# Crystals of space group Cm: formation energy, effective electron mass and mean nearest-neighbour distance

Calculations with r2SCAN in VASP supply the formation energy, effective electron mass and mean nearest-neighbour distance of 9 crystals of space group Cm, and these values make up the table below.

```
crystal       formation energy (eV/atom)  electron mass (mₑ)  mean nearest-neighbour distance (Å)
AlGaIn4Sb2P4                       -0.35               0.075                                 2.48
AlInAs2                            -0.49               0.086                                 2.50
Al3Ga3SbAs5                        -0.47               0.119                                 2.47
YGaIn4N6                           -0.47               0.132                                 2.08
Zn3CdO4                            -1.51               0.143                                 2.00
ZnCd3S4                            -0.83               0.166                                 2.44
Y3Sc2GaN6                          -1.70               0.272                                 2.23
Sc5AlInN7                          -1.72               0.427                                 2.19
AlBN2                              -1.19               0.753                                 1.58
```

The formation energy ranges from -1.72 eV/atom for Sc5AlInN7 to -0.35 eV/atom for AlGaIn4Sb2P4. In most cases, the crystals whose formation energy is higher are those whose effective electron mass is smaller. One exception is AlBN2. Its formation energy of -1.19 eV/atom exceeds the -1.70 eV/atom of Y3Sc2GaN6, while its effective electron mass, at 0.753 mₑ, is larger than that of Y3Sc2GaN6, at 0.272 mₑ. Grouping the table, we obtain a mean formation energy of -1.27 eV/atom for the 4 crystals that contain nitrogen and of -0.73 eV/atom for all others. Whether each of these crystals can be made is not settled by calculations of this kind. Some of them exist only on paper.